Computed maximum gap near the Fermi level and maximum atomic spin moment of indium vacancies

For 10 indium vacancies, the table reports maximum gap near the Fermi level and maximum atomic spin moment. All entries come from r2SCAN calculations run in VASP. All crystal structures had been relaxed with PBEsol before these calculations.

```
crystal    crystal structure                                                                                       defect  max. gap near the Fermi level (eV)  max. spin moment of an atom (μB)
ScGaIn2O6                 R3                                                   In vacancy (site 2 of 2), cell of 39 atoms                                 2.8                              0.49
ScAlIn2O6                 R3                                                   In vacancy (site 2 of 2), cell of 39 atoms                                 3.0                              0.48
TaInO4                  P2/c                                                                 In vacancy, cell of 23 atoms                                 3.2                              0.62
GaInO3                   R3c                                                                 In vacancy, cell of 39 atoms                                 2.0                              0.51
AlIn3O6                   R3                                                   In vacancy (site 3 of 3), cell of 39 atoms                                 2.0                              0.47
AlGaInN3                Imm2                                                                 In vacancy, cell of 29 atoms                                 0.6                              0.51
Al2In2PN3                 Pm  In vacancy (next to 2 N and 2 P), −2.4% biaxial strain in the (001) plane, cell of 31 atoms                                 0.5                              0.46
Ga2InN3               P6_3mc                                                                 In vacancy, cell of 35 atoms                                 0.2                              0.53
AlGaInP3                Imm2                                                                 In vacancy, cell of 29 atoms                                 1.3                              0.16
AlGa2InO6                 R3                                                                 In vacancy, cell of 39 atoms                                 2.9                              0.51
```

In this set, knowing the maximum gap near the Fermi level of a crystal says little about its maximum atomic spin moment. Splitting the table, the 3 crystals that contain nitrogen average 0.4 eV in maximum gap near the Fermi level, while the others average 2.5 eV. At 3.2 eV, the maximum gap near the Fermi level of the In vacancy in TaInO4 is the largest listed. The In vacancy in Ga2InN3 sits at the other end with 0.2 eV.